This table gives calculated band gaps for 12 crystals of space group R3. The method is r2SCAN, and the program is VASP. Before these calculations, all structures were relaxed with a different method, PBEsol. Mean atomic masses are given by the formula of each crystal and are not results of the calculations.

```
crystal     mean atomic mass (u)  band gap (eV)
Pt4Bi7Sb                  197.08           0.00
Ge3Sn3N8                   49.01           1.08
Ru4Si3Ge                   70.15           0.25
Fe2BiSbO6                  53.84           0.00
SrHfC3N6                   35.11           4.04
ZrZn2GeO6                  39.06           3.87
TiCd2SnO6                  48.74           2.77
SrSiAs                     63.54           0.00
Hf3Ge3N8                   61.82           2.68
Pd3RuSi3Ge                 72.15           0.00
ScAl2BiO6                  40.39           3.43
Pt4SbAs7                  118.88           0.17
```

- The band gap and the mean atomic mass tend to move in opposite directions: a larger band gap usually comes with a lower mean atomic mass.
- Compare Ru4Si3Ge with Fe2BiSbO6: a larger band gap for Ru4Si3Ge (0.25 eV against 0.00 eV) comes with a higher mean atomic mass (70.15 u against 53.84 u).
- Averaged over the 3 crystals that contain antimony, the band gap is 0.06 eV. For the remaining crystals it is 2.01 eV.